# The minimum direct gaps of crystals with the rock-salt structure

This table brings together 8 crystals with the rock-salt structure and their minimum direct gaps. The numbers come from r2SCAN calculations run in VASP 6.6.1. All calculations start from crystal structures relaxed with PBE. The mean atomic mass is fixed by the formula, so it is not a calculated result like the rest.

\begin{tabular}{lrr}
\hline
crystal & mean atomic mass (u) & minimum direct gap (eV) \\
\hline
CaO & 28 & 4.569 \\
BaTe & 132 & 2.340 \\
PbS & 120 & 0.754 \\
PbSe & 143 & 0.717 \\
ScN & 29 & 1.312 \\
YN & 51 & 1.004 \\
MgO & 20 & 5.313 \\
GeTe & 100 & 0.230 \\
\hline
\end{tabular}

A higher mean atomic mass mostly goes with a smaller minimum direct gap in this table, although the trend is not strict. Not all crystals follow this pattern. The mean atomic mass is higher for BaTe (132 u) than for YN (51 u), whereas the minimum direct gap of BaTe (2.340 eV) is larger than that of YN (1.004 eV). Looking down the minimum direct gap column, the largest value belongs to MgO (5.313 eV) and the smallest to GeTe (0.230 eV).